Calculated band gaps of crystals that contain oxygen

Using VASP 6.6.1 and PBE+rVV10L, we calculated the band gaps for 14 crystals that contain oxygen, and the table shows the results. The structures themselves were not relaxed in these calculations. That step had been done earlier with PBEsol. Mean atomic masses need no calculations of this kind, since the formula fixes them.

```
crystal             band gap (eV)  mean atomic mass (u)
CdCoPt2O4 (P2/m)             0.00                    78
HfTa3O8 (Pmmm)               0.00                    71
SrCaPt3O8 (R3m)              0.78                    65
LaTaO4 (Cmc2_1)              3.37                    64
ZrHf3O8 (P-4m2)              4.37                    63
SnO2 (Pbcn)                  1.30                    50
Ag2CO3 (P2_1/m)              0.50                    46
Sr2TiRuO6 (P4/mmm)           0.00                    42
SrCaZr2O6 (P4/mmm)           3.35                    41
NiAgO4 (Amm2)                0.00                    38
HfTiV2O8 (P1)                0.00                    38
Ge2N2O (Cmc2_1)              2.64                    38
SrCaMn2O6 (P4/mmm)           0.00                    33
LiNbO3 (R-3c)                2.57                    30
```

A similar mean atomic mass does not guarantee a similar band gap. SrCaPt3O8 and LaTaO4 are close in mean atomic mass (65 u and 64 u) yet differ clearly in band gap (0.78 eV and 3.37 eV). Sorting the crystals by mean atomic mass does not bring any clear order to their band gaps.